The table below lists the density of states near the Fermi level and density of 9 crystals that contain tantalum, as calculated with PBEsol in VASP.

| crystal | DOS within 0.2 eV of the Fermi level (states/eV per atom) | density (g/cm³) |
|---|---|---|
| Ta3Nb2C5 (Cm) | 0.81 | 11.6 |
| TaMoSi (Fmmm) | 0.80 | 11.2 |
| TaVC (P3m1) | 0.39 | 11.1 |
| TaNb2C3 (I4/mmm) | 0.30 | 10.1 |
| TaWMo2P4 (P-6m2) | 0.81 | 7.9 |
| SrCaTa2O6 (I-42m) | 0.26 | 7.7 |
| ScTi6Ta (P-6m2) | 1.10 | 6.1 |
| TaNbAl6 (P-6m2) | 0.47 | 5.7 |
| K2TaBr6 (Fm-3m) | 0.87 | 4.4 |

No clear tendency links the density with the density of states near the Fermi level in this set of crystals. The density is highest for Ta3Nb2C5, which reaches 11.6 g/cm³, and lowest for K2TaBr6, which has 4.4 g/cm³. For the 3 crystals that contain carbon, the mean density amounts to 10.9 g/cm³, compared with 7.2 g/cm³ for the remainder of the table.